# Calculated minimum direct gaps for crystals that contain niobium

Minimum direct gaps were calculated for 8 crystals that contain niobium with optB88-vdW in CP2K and are collected below. Crystal structures were relaxed with PBEsol before these calculations. Mean atomic mass is not a calculated result. It follows from the formula.

```
crystal    structure  mean atomic mass (u)  minimum direct gap (eV)
Nb2ZnCdS7         C2                    53                     0.71
LiNbO2      P6_3/mmc                    33                     1.72
Na2TaNbO6     P4/mmm                    42                     2.04
TaNbO5        P2_1/m                    51                     2.78
NaLiNb2O6         R3                    31                     3.23
LiNbO3        P2_1/c                    30                     3.42
LiNbO3           R3c                    30                     3.57
KLi4NbO5         P-1                    22                     4.11
```

Range of minimum direct gap: from 0.71 eV for Nb2ZnCdS7 to 4.11 eV for KLi4NbO5. Crystals with a higher mean atomic mass mostly have a smaller minimum direct gap.

Exception: TaNbO5 has the higher mean atomic mass (51 u vs 33 u for LiNbO2), but its minimum direct gap is larger (2.78 eV vs 1.72 eV). The 5 crystals that contain lithium average 3.21 eV in minimum direct gap. The others average 1.84 eV.